# Computed change in volume per atom, distance to the site's neighbours and density of states near the Fermi level across point defects in crystals that contain aluminium

Here you will find 19 point defects in crystals that contain aluminium together with their change in volume per atom, distance to the site's neighbours and density of states near the Fermi level. Every value comes from a PBE calculation run in the unnamed plane-wave code.

```json
[
  {"crystal": "Al2PN", "crystal structure": "C222", "defect": "O-doped, +0.8% biaxial strain in the (110) plane, cell of 32 atoms", "change in volume (%)": -2.68, "mean distance to neighbours (Å)": 2.07, "DOS within 0.4 eV of the Fermi level (states/eV per atom)": 0.08},
  {"crystal": "AlGaPN", "crystal structure": "R3m", "defect": "Ge-doped, cell of 28 atoms", "change in volume (%)": 2.15, "mean distance to neighbours (Å)": 2.49, "DOS within 0.4 eV of the Fermi level (states/eV per atom)": 0.12},
  {"crystal": "AlGaInBSb4", "crystal structure": "Cm", "defect": "Si-doped, cell of 32 atoms", "change in volume (%)": -0.02, "mean distance to neighbours (Å)": 2.69, "DOS within 0.4 eV of the Fermi level (states/eV per atom)": 0.15},
  {"crystal": "Al3NiCu", "crystal structure": "P3m1", "defect": "Fe-doped, cell of 45 atoms", "change in volume (%)": 0.03, "mean distance to neighbours (Å)": 2.55, "DOS within 0.4 eV of the Fermi level (states/eV per atom)": 0.23},
  {"crystal": "Al5Mo", "crystal structure": "R-3c", "defect": "Cr-doped, cell of 48 atoms", "change in volume (%)": -0.56, "mean distance to neighbours (Å)": 2.76, "DOS within 0.4 eV of the Fermi level (states/eV per atom)": 0.27},
  {"crystal": "Al3Cu2", "crystal structure": "P-3m1", "defect": "Hg-doped, +1.6% biaxial strain in the (0001) plane, cell of 45 atoms", "change in volume (%)": 0.36, "mean distance to neighbours (Å)": 2.84, "DOS within 0.4 eV of the Fermi level (states/eV per atom)": 0.29},
  {"crystal": "AlCu2Ag", "crystal structure": "Cmmm", "defect": "Pd-doped, cell of 32 atoms", "change in volume (%)": 0.74, "mean distance to neighbours (Å)": 2.76, "DOS within 0.4 eV of the Fermi level (states/eV per atom)": 0.29},
  {"crystal": "Y2Al2SiGe", "crystal structure": "C2/m", "defect": "25% As", "change in volume (%)": 0.01, "mean distance to neighbours (Å)": 2.90, "DOS within 0.4 eV of the Fermi level (states/eV per atom)": 0.30},
  {"crystal": "AlCu", "crystal structure": "WC type", "defect": "Pb-doped, cell of 36 atoms", "change in volume (%)": 5.29, "mean distance to neighbours (Å)": 2.92, "DOS within 0.4 eV of the Fermi level (states/eV per atom)": 0.34},
  {"crystal": "Al3Ir", "crystal structure": "P6_3/mmc", "defect": "Mo-doped, cell of 48 atoms", "change in volume (%)": 0.52, "mean distance to neighbours (Å)": 2.76, "DOS within 0.4 eV of the Fermi level (states/eV per atom)": 0.34},
  {"crystal": "Al2Ir", "crystal structure": "P4/mmm", "defect": "Ni-doped, cell of 24 atoms", "change in volume (%)": -1.07, "mean distance to neighbours (Å)": 2.57, "DOS within 0.4 eV of the Fermi level (states/eV per atom)": 0.35},
  {"crystal": "Zn2Al5", "crystal structure": "C2/m", "defect": "Hg-doped, cell of 35 atoms", "change in volume (%)": 1.51, "mean distance to neighbours (Å)": 2.93, "DOS within 0.4 eV of the Fermi level (states/eV per atom)": 0.36},
  {"crystal": "Al2CoPt", "crystal structure": "P4/mmm", "defect": "Zn-doped, cell of 32 atoms", "change in volume (%)": -0.14, "mean distance to neighbours (Å)": 2.79, "DOS within 0.4 eV of the Fermi level (states/eV per atom)": 0.38},
  {"crystal": "Al3Ga2", "crystal structure": "C2/m", "defect": "Sn-doped, cell of 40 atoms", "change in volume (%)": 1.71, "mean distance to neighbours (Å)": 3.01, "DOS within 0.4 eV of the Fermi level (states/eV per atom)": 0.38},
  {"crystal": "Al2CoRu", "crystal structure": "Heusler", "defect": "Zn-doped, cell of 32 atoms", "change in volume (%)": 0.44, "mean distance to neighbours (Å)": 2.61, "DOS within 0.4 eV of the Fermi level (states/eV per atom)": 0.40},
  {"crystal": "Al4CoAg", "crystal structure": "R-3m", "defect": "Pd-doped, cell of 24 atoms", "change in volume (%)": 1.76, "mean distance to neighbours (Å)": 2.57, "DOS within 0.4 eV of the Fermi level (states/eV per atom)": 0.46},
  {"crystal": "AlNi", "crystal structure": "R-3m", "defect": "Pt-doped, +1.6% biaxial strain in the (0001) plane, cell of 32 atoms", "change in volume (%)": 0.68, "mean distance to neighbours (Å)": 2.69, "DOS within 0.4 eV of the Fermi level (states/eV per atom)": 0.49},
  {"crystal": "Al3FeCo4", "crystal structure": "Im-3m", "defect": "Cr-doped, cell of 32 atoms", "change in volume (%)": 0.04, "mean distance to neighbours (Å)": 2.48, "DOS within 0.4 eV of the Fermi level (states/eV per atom)": 0.53},
  {"crystal": "TiAl6Pt2", "crystal structure": "I4/mmm", "defect": "Zn-doped, cell of 36 atoms", "change in volume (%)": -0.02, "mean distance to neighbours (Å)": 2.59, "DOS within 0.4 eV of the Fermi level (states/eV per atom)": 0.60}
]
```

For these crystals, change in volume per atom and density of states near the Fermi level vary largely independently of each other. Among the crystals in the table, Zn-doped TiAl6Pt2 has the highest density of states near the Fermi level at 0.60 states/eV per atom, and O-doped Al2PN has the lowest at 0.08 states/eV per atom. Averaged over the 3 crystals that contain gallium, the density of states near the Fermi level is 0.22 states/eV per atom. For the remaining crystals it is 0.36 states/eV per atom.